## Results for crystals that contain manganese: maximum zone-centre phonon frequency without LO shift, density, mean nearest-neighbour distance and minimum optical phonon frequency

Listed here are the maximum zone-centre phonon frequency without LO shift, density, mean nearest-neighbour distance and minimum optical phonon frequency of 13 crystals that contain manganese. Each value was computed with PET-OMat-S in UPET.

| crystal | structure | max. phonon at Γ, no LO shift (cm⁻¹) | density (g/cm³) | mean nearest-neighbour distance (Å) | min. optical phonon at Γ (cm⁻¹) |
|---|---|---|---|---|---|
| MnFe4Pd3Pt2 | Pm | 235.78 | 11.6 | 2.6660 | 72.69 |
| ScMnCoMo | P4mm | 308.25 | 7.4 | 2.5864 | 103.04 |
| MnFeCoNi9 | P4mm | 282.64 | 8.7 | 2.4798 | 110.72 |
| TiMnZnPb | Pmm2 | 207.46 | 8.7 | 2.7225 | 62.31 |
| VMnP2 | P-3m1 | 383.06 | 5.5 | 2.3331 | 224.54 |
| MnFeC2O6 | R-3 | 1372.34 | 3.7 | 1.4796 | 168.38 |
| Mn2Fe2Co | I4mm | 272.67 | 8.3 | 2.4297 | 162.30 |
| MnFe2Co2 | C2/m | 296.55 | 8.2 | 2.4480 | 197.93 |
| MnIn2FeO6 | R3 | 552.15 | 6.1 | 2.0433 | −449.39 |
| MgMn3Cu2O8 | R-3m | 569.85 | 4.9 | 1.9808 | −81.54 |
| MnCo7 | Cmm2 | 272.98 | 8.9 | 2.4600 | 140.11 |
| MnFeH2O4 | Pmc2_1 | 2955.55 | 4.1 | 1.4058 | −354.49 |
| MnSnO4 | Cmmm | 710.55 | 5.9 | 1.9571 | 77.14 |

Most pairs of crystals follow one pattern. The one with the higher maximum zone-centre phonon frequency without LO shift has the lower density. One exception is MnFeCoNi9 against Mn2Fe2Co. MnFeCoNi9 has the higher maximum zone-centre phonon frequency without LO shift (282.64 cm⁻¹ against 272.67 cm⁻¹), but its density is higher: 8.7 g/cm³ against 8.3 g/cm³.

Averaged over the 5 crystals that contain oxygen, the density is 4.9 g/cm³. For the others it is 8.4 g/cm³. The density ranges from 3.7 g/cm³ for MnFeC2O6 to 11.6 g/cm³ for MnFe4Pd3Pt2.

The phonon table gives imaginary frequencies with a minus sign. A structure with such a frequency is not stable in this form.